For this table we took 13 crystals that contain iron and ran PBE+U calculations in VASP 6.6.1 to get their band gap on the k-point mesh and net spin moment per atom. A gap below 0.1 eV counts as zero.

```json
[
  {"crystal": "TiInFeO4", "structure": "Imma", "gap on the k-point mesh (eV)": 0.00, "net moment per atom (μB)": 0.000},
  {"crystal": "Eu2Ga2Fe15C3", "structure": "R-3m", "gap on the k-point mesh (eV)": 0.00, "net moment per atom (μB)": 0.740},
  {"crystal": "Rb2ZnFe3F12", "structure": "C2/m", "gap on the k-point mesh (eV)": 0.00, "net moment per atom (μB)": 0.222},
  {"crystal": "Gd12Fe6Sn", "structure": "Im-3", "gap on the k-point mesh (eV)": 0.00, "net moment per atom (μB)": 4.234},
  {"crystal": "FeCu2O2F", "structure": "P-3m1", "gap on the k-point mesh (eV)": 0.00, "net moment per atom (μB)": 0.825},
  {"crystal": "Fe2Co3AgO8", "structure": "R3m", "gap on the k-point mesh (eV)": 0.93, "net moment per atom (μB)": 0.000},
  {"crystal": "Na3LiFeO3", "structure": "Cc", "gap on the k-point mesh (eV)": 1.96, "net moment per atom (μB)": 0.000},
  {"crystal": "SrFeNiO4", "structure": "Cm", "gap on the k-point mesh (eV)": 1.97, "net moment per atom (μB)": 0.000},
  {"crystal": "KMnFeF6", "structure": "C2/c", "gap on the k-point mesh (eV)": 2.04, "net moment per atom (μB)": 0.000},
  {"crystal": "V2MnFe2O8", "structure": "Cmce", "gap on the k-point mesh (eV)": 2.18, "net moment per atom (μB)": 0.231},
  {"crystal": "RbFeSe2O8", "structure": "P321", "gap on the k-point mesh (eV)": 2.20, "net moment per atom (μB)": 0.417},
  {"crystal": "Cs3Fe2NiF9", "structure": "C2", "gap on the k-point mesh (eV)": 3.90, "net moment per atom (μB)": 0.133},
  {"crystal": "RbK2FeF6", "structure": "P2_1/c", "gap on the k-point mesh (eV)": 4.15, "net moment per atom (μB)": 0.500}
]
```

The band gaps on the k-point mesh and net spin moments per atom in the table did not line up in any clear way.